Values of electron affinity and maximum atomic spin moment in films with (001) faces

Below are 6 films with (001) faces with their electron affinity and maximum atomic spin moment, each calculated with PBEsol using VASP 6.6.1.

\begin{tabular}{lrrrr}
\hline
crystal & crystal structure & film & electron affinity (eV) & max. spin moment of an atom (μB) \\
\hline
NiWO4(001) & P2/c & 7.3 Å & 6.036 & 1.518 \\
Hf3V2O10(001) & – & 8 Å, V at the surface & 4.131 & 0.924 \\
HfVO4(001) & P2\_1/c & 5.1 Å & 4.222 & 0.891 \\
Ba2CuP2O8(001) & – & 13 Å, O at the surface & 4.587 & 0.596 \\
Ba2CuP2S2O6(001) & – & 13 Å, S at the surface & 6.247 & 0.523 \\
Ti3O5(001) & Cmcm & 5.0 Å & 3.988 & 0.000 \\
\hline
\end{tabular}

Knowing the maximum atomic spin moment of a crystal here says little about its electron affinity. The maximum atomic spin moment ranges from 0.000 μB for Ti3O5(001) to 1.518 μB for NiWO4(001).